## Crystals that contain gallium: volume per atom and maximum zone-centre phonon frequency without LO shift

We report calculated volume per atom and maximum zone-centre phonon frequency without LO shift for 17 crystals that contain gallium. Calculations used PBEsol+D3(BJ) in GPAW 26.7.0.

```
crystal	structure	volume per atom (Å³)	max. phonon at Γ, no LO shift (cm⁻¹)
GaSe	P-6m2	23.118	319.3
GaN	wurtzite	11.658	713.6
Al2GaP3	P3m1	20.082	454.7
Ga4Te2SeS	P3m1	25.036	309.1
GaAl3N4	P-4m2	10.702	828.1
GaCuO2	P6_3/mmc	10.954	778.5
GaAl3N4	P-43m	10.699	716.1
LiGa3	Cu3Au type	15.357	344.2
GaAs	wurtzite	22.368	277.9
GaSb	wurtzite	27.565	233.5
GaS	P6_3/mmc	20.621	378.8
GaBSbP	P3m1	18.636	685.4
GaInP2	P3m1	22.304	371.1
Ga2AsP	P-4m2	21.220	365.6
GaP	zinc blende	20.123	376.3
GaIn3N4	P-43m	14.206	633.0
GaBP2	P3m1	15.479	720.4
```

Crystals with a higher maximum zone-centre phonon frequency without LO shift tend to have a smaller volume per atom. Compared with LiGa3, GaS has a higher maximum zone-centre phonon frequency without LO shift (378.8 cm⁻¹ against 344.2 cm⁻¹), while its volume per atom is larger (20.621 Å³ against 15.357 Å³).